### Crystals of space group Imma: volume per atom and density

Calculated volume per atom and density of 15 crystals of space group Imma. Method PBEsol, program VASP. Mean atomic mass follows from the formula, not from the calculations.

```
crystal,volume per atom (Å³),density (g/cm³),mean atomic mass (u)
NbO2,17.080,4.05,41.63
Ge4Se3S,20.822,5.58,69.94
PtSnS4,21.880,5.59,73.67
MgZnCu,14.729,5.76,51.08
Mg2HfO4,11.620,5.94,41.59
BaZrGe2O7,11.742,6.25,44.16
Ge2SnN4,11.042,6.87,45.71
WO3,13.521,7.12,57.96
BaHfGe2O7,11.662,7.42,52.10
KHg2,30.270,8.05,146.76
CoCu,10.870,9.36,61.24
NbCoCu,12.739,9.36,71.80
AlW,15.165,11.54,105.41
LaAu2,22.914,12.87,177.62
AuPd,15.713,16.03,151.69
```

Where density is higher, mean atomic mass is mostly higher as well. For Ge2SnN4 the density is higher than for Ge4Se3S (6.87 g/cm³, 5.58 g/cm³), but the mean atomic mass is lower (45.71 u, 69.94 u). Although its atoms are heavier, Ge4Se3S has the lower density of the two. Its volume per atom, 20.822 Å³ compared with 11.042 Å³ for Ge2SnN4, more than offsets the extra mass.